### Crystals that contain magnesium: Young's modulus, elastic constant C13 and mean nearest-neighbour distance

The table below lists the calculated Young's modulus, elastic constant C13 and mean nearest-neighbour distance of 19 crystals that contain magnesium, obtained with PBE+D3(BJ) in VASP.

```
crystal,Young's modulus (GPa),C13 (GPa),mean nearest-neighbour distance (Å)
MgSiN2 (R3m),212,62,1.78
MgHgS2 (P3m1),42,42,2.47
CaMgHN (I4_1md),139,32,2.20
MgSnO2 (I4mm),59,32,2.06
MgF2 (R-3m),81,29,2.02
Mg3Te2Se (P3m1),34,28,2.66
Mg2PCl (R3m),31,19,2.45
MgPbO2 (P4mm),46,17,2.11
Mg2PBr (R3m),30,15,2.48
Mg2AsBr (R3m),28,14,2.55
MgAl2Se2S2 (R-3m),53,14,2.30
Mg2SiSe6S (R3),47,12,2.33
Mg2PI (R3m),28,11,2.53
Mg2SbI (R3m),23,9,2.76
Mg2BrCl3 (P3m1),32,7,2.53
Mg2IBr3 (P3m1),29,7,2.72
MgBr2 (CdI2 type),29,7,2.67
MgI2 (CdI2 type),27,6,2.91
MgZnAsI (P3m1),29,6,2.56
```

Along Mg2PCl 19 GPa, Mg2PBr 15 GPa, Mg2PI 11 GPa, where one element moves down its group, the elastic constant C13 goes down with each step. As a rule, though not without exceptions, a higher elastic constant C13 goes with a smaller mean nearest-neighbour distance in this table. Mg3Te2Se runs against this trend. Its elastic constant C13 is higher than that of Mg2SiSe6S (28 GPa against 12 GPa), yet its mean nearest-neighbour distance is larger (2.66 Å against 2.33 Å). The 5 crystals that contain iodine have a mean elastic constant C13 of 8 GPa. The others average 24 GPa.